We calculated the density, formation energy, density of states near the Fermi level and volume per atom of 7 crystals of space group P2/m with r2SCAN, using the unnamed code, and collect the values below.

| crystal | density (g/cm³) | formation energy (eV/atom) | DOS within 0.2 eV of the Fermi level (states/eV per atom) | volume per atom (Å³) |
|---|---|---|---|---|
| Hf4Si3Ge | 10.111 | -0.4556 | 0.4 | 17.88 |
| Ni2CuAuSn4 | 9.465 | -0.1462 | 0.4 | 18.70 |
| WMo3N4 | 10.973 | -0.4350 | 0.4 | 9.98 |
| WMo5 | 11.703 | 0.0015 | 0.5 | 15.69 |
| TaNbMo2 | 11.597 | -0.0926 | 0.7 | 16.67 |
| ScNbMo2 | 7.908 | 0.1055 | 0.9 | 17.31 |
| HfVMo2 | 10.754 | 0.0573 | 1.1 | 16.26 |

In most pairs of crystals, the one with the higher formation energy also has the higher density of states near the Fermi level. An exception appears between WMo5 (formation energy 0.0015 eV/atom, density of states near the Fermi level 0.5 states/eV per atom) and TaNbMo2 (formation energy -0.0926 eV/atom, density of states near the Fermi level 0.7 states/eV per atom). The formation energy is higher for WMo5, but its density of states near the Fermi level is lower. Of all entries, ScNbMo2 has the highest formation energy, 0.1055 eV/atom, and Hf4Si3Ge the lowest, -0.4556 eV/atom.